Band gaps of crystals that contain boron

For 7 crystals that contain boron I give here the band gaps. The values come from my own calculations with PBE, run in ABINIT. The structures used here had been relaxed beforehand with rev-vdW-DF2, not with the method of the calculations themselves. Of the quantities listed, only the mean atomic mass is not a calculated value, because it is given by the formula.

\begin{tabular}{lrr}
\hline
crystal & band gap (eV) & mean atomic mass (u) \\
\hline
BN (P6\_3/mmc) & 3.538 & 12.4 \\
BN (Fmm2) & 3.455 & 12.4 \\
AlB2N3 (P6\_3/mmc) & 2.331 & 15.1 \\
BAs (P-6m2) & 0.516 & 42.9 \\
AlBSbP (R3m) & 0.000 & 47.6 \\
InB2N3 (P6\_3/mmc) & 0.000 & 29.7 \\
InBSbP (R3m) & 0.000 & 69.6 \\
\hline
\end{tabular}

I see a general tendency for the band gap to be smaller in crystals whose mean atomic mass is higher. The band gap of BAs is larger than that of InB2N3 (0.516 eV against 0.000 eV), even though BAs has the higher mean atomic mass (42.9 u against 29.7 u). A mean band gap of 2.331 eV for the 4 crystals that contain nitrogen stands against a mean of 0.172 eV for all others.